## Computed band gap, density and volume per atom across crystals that contain beryllium

So far, 10 crystals that contain beryllium have been calculated with r2SCAN+rVV10 in VASP 6.6.1, and their band gap, density and volume per atom are listed in the table. As for the mean atomic mass, it is given by the formula rather than computed.

```
crystal             band gap (eV)  density (g/cm³)  volume per atom (Å³)  mean atomic mass (u)
BeBrCl (Ima2)                 6.3            2.854                24.120                    41
ZnBeS2 (P3m1)                 3.5            3.413                16.846                    35
Mg3BeTe4 (P-43m)              2.9            4.042                30.418                    74
Mg3BeC8 (Immm)                2.6            2.087                11.805                    15
MgBe3Te4 (P-43m)              2.4            4.638                25.141                    70
BeTe (zinc blende)            2.3            5.039                22.508                    68
BeTe (P-3m1)                  2.2            4.786                23.701                    68
BeC2 (rutile)                 1.9            1.905                 9.598                    11
BeSnP2 (I-42d)                1.2            3.985                19.759                    47
BeAg2SiC2 (P-6m2)             0.0            6.021                12.725                    46
```

Ranked by volume per atom, Mg3BeTe4 stands at the top with 30.418 Å³ and BeC2 at the bottom with 9.598 Å³. Looking across the table, volume per atom and mean atomic mass tend to rise together, although the trend is not strict.

For BeBrCl and BeTe (zinc blende), things go the other way: BeBrCl leads in volume per atom with 24.120 Å³ against 22.508 Å³, but its mean atomic mass is lower, at 41 u compared with 68 u. Of the crystals listed, 3 contain carbon. Their mean volume per atom is 11.376 Å³, while the remaining ones average 23.213 Å³. With almost equal volumes per atom, 24.120 Å³ for BeBrCl and 23.701 Å³ for BeTe (P-3m1), the two still differ in mean atomic mass: 41 u against 68 u.